Results for crystals that contain oxygen: formation energies

For 16 crystals that contain oxygen, the table gives the formation energies as calculated with RPA@r2SCAN. The calculations were run in VASP. The crystal structures used here were relaxed beforehand with HSE06. No calculation is involved in the mean atomic mass, which is obtained from the formula.

```
crystal           structure  formation energy (eV/atom)  mean atomic mass (u)
TiSnO4               I4_1md                     -2.5203                    38
Ca2SiGeO6             Fm-3m                     -2.7930                    28
Sr2AgAuO4              C2/m                     -1.6776                    68
KLi7O4                P-43m                     -1.7059                    13
CaNiO2                 Cmcm                     -2.0291                    33
SiGeO4                F-43m                     -2.3517                    27
LiTaO3                  R3c                     -2.8993                    47
Sr2NbAlO6             Fm-3m                     -3.2947                    39
HfSiO4                F-43m                     -3.1910                    45
SrCaO2               P4/mmm                     -3.0863                    40
KNaTaNbO6              Pmmm                     -2.7501                    43
YAlO3      cubic perovskite                     -3.5738                    33
Na2CO3             P6_3/mmc                     -1.8779                    18
CeO2               fluorite                     -3.6972                    57
BaSr3O8                Immm                     -2.1349                    44
CdSnO3                  R-3                     -1.6891                    56
```

The formation energy ranges from -3.6972 eV/atom for CeO2 to -1.6776 eV/atom for Sr2AgAuO4. There is no clear connection here between the formation energy and the mean atomic mass. Although Sr2AgAuO4 and KLi7O4 are close in formation energy (-1.6776 eV/atom and -1.7059 eV/atom), their mean atomic mass is clearly not the same, at 68 u for Sr2AgAuO4 and 13 u for KLi7O4. The calculations describe the crystals as given, but they do not establish that all of them can be made. Some have so far existed only on paper.